## The work function, surface energy and density of states near the Fermi level of films with (11-20) faces

The table below lists the work function, surface energy and density of states near the Fermi level of 17 films with (11-20) faces, all calculated with PBEsol in VASP 6.6.1.

| crystal | crystal structure | film | work function (eV) | surface energy (J/m²) | DOS within 0.2 eV of the Fermi level (states/eV per atom) |
|---|---|---|---|---|---|
| Li2Si(11-20) | R-3m | 8.6 Å | 3.285 | 0.65 | 0.206 |
| CoPd(11-20) | WC type | 6.6 Å | 4.665 | 2.12 | 1.338 |
| Si3C(11-20) | R3m | 16.5 Å | 4.741 | 0.83 | 0.225 |
| PdTe2(11-20) | CdI2 type | 8.1 Å | 4.738 | 0.76 | 0.571 |
| LiOsO3(11-20) | R-3c | 5.1 Å | 5.121 | 1.39 | 0.643 |
| MnCrTe2(11-20) | P-3m1 | 6.1 Å | 4.264 | 0.73 | 0.636 |
| TiTaAl2Ru4(11-20) | R-3m | 8.6 Å | 4.678 | 2.76 | 0.537 |
| RuRe(11-20) | R-3m | 8.1 Å | 4.511 | 3.29 | 1.017 |
| TaNbN2(11-20) | P-6m2 | 7.4 Å | 4.107 | 2.90 | 0.477 |
| SnPb(11-20) | R-3m | 8.5 Å | 3.828 | 0.41 | 0.385 |
| HfTa(11-20) | R-3m | 7.6 Å | 3.532 | 2.19 | 1.559 |
| Si4C(11-20) | R3m | 5.2 Å | 4.712 | 1.02 | 0.158 |
| SrLa(11-20) | WC type | 7.7 Å | 2.645 | 0.61 | 1.895 |
| NiTe(11-20) | NiAs type | 4.0 Å | 4.311 | 0.51 | 1.183 |
| ZrHfC2(11-20) | P-6m2 | 6.7 Å | 3.655 | 3.39 | 0.603 |
| Zr2CS(11-20) | P6_3/mmc | 6.8 Å | 3.365 | 2.47 | 0.539 |
| NiRu(11-20) | R-3m | 5.2 Å | 4.654 | 2.96 | 2.043 |

In this table, the density of states near the Fermi level and the surface energy show no clear relation to each other. No crystal here exceeds NiRu(11-20) in density of states near the Fermi level, which reaches 2.043 states/eV per atom, and none falls below Si4C(11-20), at 0.158 states/eV per atom.